Crystals that contain selenium and their calculated effective hole mass and band gap

For 7 crystals that contain selenium, I computed the effective hole mass and band gap with CP2K at the optB88-vdW level, and the results are collected in the following table. The structures used here had previously been relaxed with r2SCAN+rVV10. I obtained the mean atomic mass from the formula, not from the calculations.

| crystal | structure | hole mass (mₑ) | mean atomic mass (u) | band gap (eV) |
|---|---|---|---|---|
| W2Mo2Te5Se2S | Cm | 1.35 | 115.63 | 0.70 |
| W2Mo2Te5Se3 | P3m1 | 1.69 | 119.54 | 0.58 |
| WMoTeSe3 | Cm | 1.06 | 107.38 | 0.83 |
| W4Te5Se3 | Cm | 1.21 | 134.19 | 0.89 |
| W4TeSe7 | Cm | 0.93 | 117.98 | 0.96 |
| Ge2Sn2Se3S | Pm | 0.44 | 81.46 | 0.86 |
| W2Te3Se | Cm | 1.16 | 138.24 | 0.84 |

The table shows a general trend of smaller effective hole masses in crystals with larger band gaps. W4Te5Se3 does not fit this tendency: its band gap is larger than that of WMoTeSe3 (0.89 eV against 0.83 eV), yet its effective hole mass is larger (1.21 mₑ against 1.06 mₑ). Crystals that contain molybdenum, of which there are 3, average 0.70 eV in band gap, while the others average 0.89 eV. Of the crystals in the table, W4TeSe7 has the largest band gap (0.96 eV) and W2Mo2Te5Se3 the smallest (0.58 eV).